### Computed Young's modulus, minimum direct gap, bulk modulus and mean nearest-neighbour distance for crystals that contain oxygen

Each of the 11 crystals that contain oxygen below is given with its Young's modulus, minimum direct gap, bulk modulus and mean nearest-neighbour distance. These were calculated with r2SCAN+rVV10 in the unnamed code.

```
crystal                    Young's modulus (GPa)  minimum direct gap (eV)  bulk modulus (GPa)  mean nearest-neighbour distance (Å)
ZnO (wurtzite)                             110.9                      1.2                 154                                 1.96
SiPbO3 (Cmcm)                              199.5                      1.5                 139                                 1.94
BaTiO3 (cubic perovskite)                  301.2                      2.3                 186                                 2.16
BaO2 (I4/mmm)                              106.7                      2.6                  82                                 1.87
SrTiO3 (cubic perovskite)                  309.0                      2.6                 194                                 2.11
NbAlO4 (Pbcn)                              319.2                      3.3                 256                                 1.88
Ba2NbAlO6 (Fm-3m)                          271.9                      3.5                 180                                 2.14
YAlO3 (cubic perovskite)                   383.9                      4.0                 226                                 1.99
Mg3ZnO4 (P4/mmm)                           294.4                      4.4                 176                                 2.10
Y2O3 (Pbcn)                                187.7                      4.9                 161                                 2.23
CO2 (rutile)                                13.9                      7.7                  11                                 1.16
```

Crystals with a higher Young's modulus mostly have a higher bulk modulus too. SiPbO3 and ZnO go against this. The Young's modulus of SiPbO3 is higher, 199.5 GPa against 110.9 GPa. Yet its bulk modulus is lower, 139 GPa against 154 GPa. The bulk modulus ranges from 11 GPa for CO2 to 256 GPa for NbAlO4. Crystals that contain aluminium, 3 of them, have a mean bulk modulus of 221 GPa. The remaining ones have a mean of 138 GPa.